## Longitudinal speed of sound and shear modulus of crystals that contain antimony

Computed with PBEsol (unnamed code): longitudinal speed of sound and shear modulus for 12 crystals that contain antimony.

```
crystal               longitudinal speed of sound (km/s)  shear modulus (GPa)
SrLi2CdSb2 (Pmc2_1)                                 3.12                13.48
AuSnSb (P2_13)                                      3.39                23.69
In6SbAs5 (P3m1)                                     3.90                24.35
Sr2Sb2S3O2 (C2/m)                                   4.22                26.41
ZnAlSbSe (R3m)                                      4.41                27.53
GaIn3SbP3 (R3m)                                     4.50                30.21
Al3Ga2InSb4P2 (C2)                                  4.71                32.03
Zn3Ga3Sb2AsS3 (Cm)                                  4.66                33.67
La4Pt4BiSb3 (P-43m)                                 3.70                33.68
ZnGeSbP (I2_12_12_1)                                4.66                35.16
Ga6Sb2AsP3 (Pm)                                     5.00                41.90
AlB2SbAsP (Cm)                                      6.64                70.37
```

The longitudinal speed of sound and the shear modulus tend to move together: higher longitudinal speed of sound, higher shear modulus. One exception is ZnAlSbSe. Its longitudinal speed of sound is higher than that of La4Pt4BiSb3 (4.41 km/s vs 3.70 km/s), but its shear modulus is lower (27.53 GPa vs 33.68 GPa). Split the table: the 5 crystals that contain phosphorus average 41.93 GPa in shear modulus, the others 26.12 GPa. The highest shear modulus belongs to AlB2SbAsP (70.37 GPa) and the lowest to SrLi2CdSb2 (13.48 GPa).